# Crystals of space group P4/mmm and their calculated formation energy, mean nearest-neighbour distance and Fermi velocity

For 7 crystals of space group P4/mmm, I computed the formation energy, mean nearest-neighbour distance and Fermi velocity with GPAW 26.7.0 at the PBEsol level, and the results are collected in the following table.

```
crystal  formation energy (eV/atom)  mean nearest-neighbour distance (Å)  mean Fermi velocity (×10⁵ m/s)
ZnCuO2                      -0.9039                                 2.11                            4.71
ZrVC2                       -0.5095                                 2.19                            4.07
Nb2PtRu                     -0.3994                                 2.75                            4.61
Zr2NiAg                     -0.2103                                 2.78                            4.00
Ta2CoCu                      0.0041                                 2.66                            3.36
Cu2PtW                       0.3272                                 2.66                            2.77
CuRu                         0.3990                                 2.53                            3.73
```

The table shows a general trend of lower Fermi velocities in crystals with higher formation energies. Nb2PtRu does not fit this tendency: its formation energy is higher than that of ZrVC2 (-0.3994 eV/atom against -0.5095 eV/atom), yet its Fermi velocity is higher (4.61 ×10⁵ m/s against 4.07 ×10⁵ m/s). The mean Fermi velocity is 3.64 ×10⁵ m/s for the 4 crystals that contain copper and 4.23 ×10⁵ m/s for the others.